Using SIESTA at the WC level, I obtained the ionisation energy and electron affinity for 6 films with (11-20) faces, as tabulated below. The geometries come from an earlier relaxation with PBE, not from the method used for the properties.

| crystal | crystal structure | film | ionisation energy (eV) | electron affinity (eV) |
|---|---|---|---|---|
| GeSn2Pb3(11-20) | P3m1 | 7.1 Å | 4.042 | 3.93 |
| Ba2ScTaS6(11-20) | R-3 | 3.5 Å | 5.253 | 5.22 |
| ScAuGe(11-20) | P6_3mc | 8.7 Å | 4.058 | 3.95 |
| AlInBAs3(11-20) | P3m1 | 5.9 Å | 4.506 | 4.22 |
| ZrNbSiB(11-20) | R3m | 3.4 Å | 3.925 | 3.90 |
| MoSi3C4(11-20) | P3m1 | 6.2 Å | 4.876 | 4.76 |

At the upper end of the electron affinity values lies Ba2ScTaS6(11-20) with 5.22 eV. At the lower end lies ZrNbSiB(11-20) with 3.90 eV. Every crystal holds the same position whether the table is sorted by ionisation energy or by electron affinity.